**Computed elastic constant C44, Young's modulus, elastic constant C33 and longitudinal speed of sound of crystals that contain lanthanum**

The table lists 14 crystals that contain lanthanum with their elastic constant C44, Young's modulus, elastic constant C33 and longitudinal speed of sound. We calculated these values with PET-OMat-S, using UPET.

| crystal | C44 (GPa) | Young's modulus (GPa) | C33 (GPa) | longitudinal speed of sound (km/s) |
|---|---|---|---|---|
| LaSm (R-3m) | 12.11 | 34.7 | 49.37 | 2.58 |
| LaZnAuBi2 (P3m1) | 14.53 | 44.6 | 51.15 | 2.68 |
| La2CuAu (P4/mmm) | 17.65 | 54.2 | 87.42 | 3.13 |
| NaLi2LaBi2 (P-3m1) | 27.58 | 61.0 | 53.91 | 3.27 |
| LaInRh2Bi (I4mm) | 20.04 | 48.7 | 117.98 | 3.30 |
| LaZnAuSb2 (P3m1) | 20.31 | 61.8 | 64.75 | 3.30 |
| NaLaSbI (P4/mmm) | 10.50 | 45.4 | 64.35 | 3.48 |
| CaLaIn2 (I4/mmm) | 24.28 | 55.8 | 62.57 | 3.52 |
| LaTiBi2O6 (R3) | 24.63 | 69.9 | 91.34 | 3.99 |
| LaOs3Sn2 (P6/mmm) | 70.83 | 146.2 | 321.55 | 4.23 |
| LaNi3Sn2 (P6/mmm) | 46.72 | 117.7 | 207.14 | 4.45 |
| SrLaFe2O5 (P4/mmm) | 40.34 | 130.3 | 154.49 | 5.65 |
| LaSc2FeO6 (R3) | 55.84 | 157.4 | 190.33 | 6.72 |
| LaAlO3 (R-3c) | 107.68 | 284.9 | 373.29 | 7.24 |

The Young's modulus reaches its maximum of 284.9 GPa for LaAlO3. Its minimum, 34.7 GPa, belongs to LaSm. In most cases, the crystals with a higher elastic constant C44 also have a higher Young's modulus. An exception appears for LaSm and NaLaSbI. Their elastic constants C44 are 12.11 GPa and 10.50 GPa, so the elastic constant C44 of LaSm is higher. Their Young's moduli are 34.7 GPa and 45.4 GPa, so the Young's modulus of LaSm is lower. Averaged over the 4 crystals that contain oxygen, the Young's modulus is 160.6 GPa. The other crystals give a mean of 67.0 GPa.

The results say nothing about whether all of these crystals can be made. Several may exist only on paper.